**Band gaps of crystals of three elements**

For 13 crystals of three elements, the table gives band gaps. The values come from mBJ calculations run in VASP. The structures used here had earlier been relaxed with r2SCAN. The column of mean atomic mass is taken from the formulas alone.

```
crystal   structure  mean atomic mass (u)  band gap (eV)
Zn2CdSe3     P6_3mc                    80           2.26
K3AuO         Pm-3m                    66           1.73
BaCu2S2      I4/mmm                    66           1.12
Zn3Se2S        Imm2                    64           3.01
YTaO4          P2/c                    56           5.25
LaYO3          P3m1                    55           4.95
Na4HgP2        R-3m                    51           2.02
Si7Ge4Sn         Cm                    50           0.72
Al5As4P         R3m                    47           2.12
InAlN2        P-6m2                    42           1.84
Y2AlN3         Immm                    41           1.55
Sc3AlN4        C2/m                    27           1.30
BNO4         P3_121                    15           7.17
```

BNO4 and Si7Ge4Sn mark the two ends of the range in band gap, with 7.17 eV and 0.72 eV. No clear trend links band gap to mean atomic mass in this set. Averaged over the 4 crystals that contain oxygen, the band gap is 4.78 eV. The remaining crystals average 1.77 eV.